### Density and volume per atom for crystals of the CsCl type

Calculated values (PET-OMat-S, UPET) of the density and volume per atom are tabulated for 12 crystals of the CsCl type. The mean atomic mass is not a calculated result. It follows from the formula.

```
crystal  density (g/cm³)  volume per atom (Å³)  mean atomic mass (u)
LuMg                 6.4                25.882                  99.6
CaTe                 4.6                30.267                  83.8
EuCu                 7.4                24.068                 107.8
HfNb                11.3                19.984                 135.7
ZrPt                12.6                18.884                 143.2
CaIn                 4.4                28.924                  77.4
TaAg                13.4                17.850                 144.4
YAs                  5.9                22.937                  81.9
CrW                 14.1                13.878                 117.9
TaAl                10.3                16.746                 104.0
HfPb                13.4                23.970                 192.8
YNb                  6.3                23.992                  90.9
```

A tendency is seen for the density to be lower in crystals whose volume per atom is larger. HfPb and TaAl run against this. HfPb has the larger volume per atom (23.970 Å³ against 16.746 Å³), but its density, 13.4 g/cm³, is higher than the 10.3 g/cm³ of TaAl. HfPb is denser than TaAl even though each atom occupies more volume. The reason is the heavier atoms of HfPb, with a mean mass of 192.8 u, compared with 104.0 u for TaAl. Density is mean atomic mass over volume per atom. The tendency is also not followed by EuCu when compared with YAs. Although a larger volume per atom is recorded for EuCu (24.068 Å³, against 22.937 Å³ for YAs), its density of 7.4 g/cm³ is higher than that of YAs, which is 5.9 g/cm³. The mean atomic mass of EuCu is 107.8 u, that of YAs is 81.9 u. Since density is this mass divided by the volume per atom, the heavier atoms of EuCu make it the denser crystal, although its volume per atom is larger. Volume per atom: maximum for CaTe (30.267 Å³), minimum for CrW (13.878 Å³).